This table gathers formation energy and density for 14 crystals that contain titanium. All of them came from MS0 calculations run in VASP 6.6.1.

```
crystal,formation energy (eV/atom),density (g/cm³)
TiInAu (half-Heusler),-0.49,9.7
HfTiGe (P4/nmm),-0.46,9.3
TiMo3 (Fm-3m),-0.11,9.0
TiRu (CsCl type),-0.89,8.6
Hf3TiSe8 (P1),-1.18,7.4
HfTiSe4 (P2_1),-1.12,6.8
ZrTiGe (P4/nmm),-0.48,6.4
TiVGe (P4/nmm),-0.67,6.4
HfTi3Se8 (P1),-1.06,6.1
ZrTiO4 (I-4m2),-3.48,4.3
TiVO4 (I-4m2),-2.92,4.0
MgTiO3 (R-3),-3.21,3.9
TiSiO4 (I-4m2),-2.97,3.8
Ti2N2O (Cmc2_1),-1.95,2.8
```

Where the formation energy was higher, the density was usually higher too. Not every pair followed this tendency. Ti2N2O had the higher formation energy (-1.95 eV/atom against -3.48 eV/atom for ZrTiO4), yet its density was lower: 2.8 g/cm³ against 4.3 g/cm³.

Among these crystals, TiInAu had the highest density, at 9.7 g/cm³, and Ti2N2O the lowest, at 2.8 g/cm³. For the 5 crystals that contain oxygen, the average density was 3.8 g/cm³. The remaining crystals averaged 7.7 g/cm³.